**Computed defect formation energy and gap between filled and empty levels for a set of point defects in crystals that contain selenium**

This section reports the defect formation energy and gap between filled and empty levels of 16 point defects in crystals that contain selenium. The values were calculated with GPAW, using PBE.

```
crystal       crystal structure                                                                        defect  defect formation energy (eV)  gap between filled and empty levels (eV)
MgZn3Se2S2                 P3m1                          Se vacancy (next to 3 Mg and 1 Zn), cell of 31 atoms                           3.4                                      1.02
Zn3SeS2                      Cm  Zn interstitial, +1.2% biaxial strain in the (11-20) plane, cell of 25 atoms                           2.9                                      0.05
Cd3SeS2                    P3m1                                     S vacancy (site 2 of 2), cell of 23 atoms                           2.7                                      1.07
Cd3TeSeS                   P3m1                          Cd vacancy (next to 3 Se and 1 Te), cell of 23 atoms                           2.7                                      0.00
MgZnSe2                    P3m1                                             Mg interstitial, cell of 37 atoms                           2.3                                      0.00
InCuSe2                   I-42d                                             Cu interstitial, cell of 33 atoms                           1.6                                      0.00
Cd4Hg2Se5S                 P3m1                    Se-on-Hg antisite (next to 1 S and 3 Se), cell of 36 atoms                           1.6                                      0.11
GeSnSe4                       –                                           Ge vacancy, sheet, cell of 35 atoms                           1.4                                      0.00
AgBiTeSe                    R3m                                           Te-on-Ag antisite, cell of 28 atoms                           1.2                                      0.00
As4Se3S3                      –                       As-on-S antisite (site 2 of 3), sheet, cell of 30 atoms                           1.1                                      0.00
GaSb3Te4Se2                   –                             Te vacancy (site 1 of 4), sheet, cell of 19 atoms                           0.8                                      0.45
In2CuAgSe4                  I-4                                                  Ag vacancy, cell of 31 atoms                           0.6                                      0.00
Zn3Be2Te3Se2                R3m                            Te-on-Se antisite (next to 4 Be), cell of 30 atoms                           0.4                                      0.93
HfSeS                         –                                     Se-on-S antisite, sheet, cell of 36 atoms                           0.4                                      0.67
Ga2SeS                        –                                     Se-on-S antisite, sheet, cell of 48 atoms                           0.1                                      1.78
Ba2As2Se5                  P2_1                                             Ba interstitial, cell of 37 atoms                          -1.1                                      0.00
```

- The defect formation energies and gaps between filled and empty levels in the table show no consistent connection.
- For the subset of 3 crystals that contain cadmium, the average defect formation energy amounts to 2.3 eV, whereas the other crystals average 1.2 eV.
- The defect formation energies range from -1.1 eV for the Ba interstitial in Ba2As2Se5 to 3.4 eV for the Se vacancy in MgZn3Se2S2.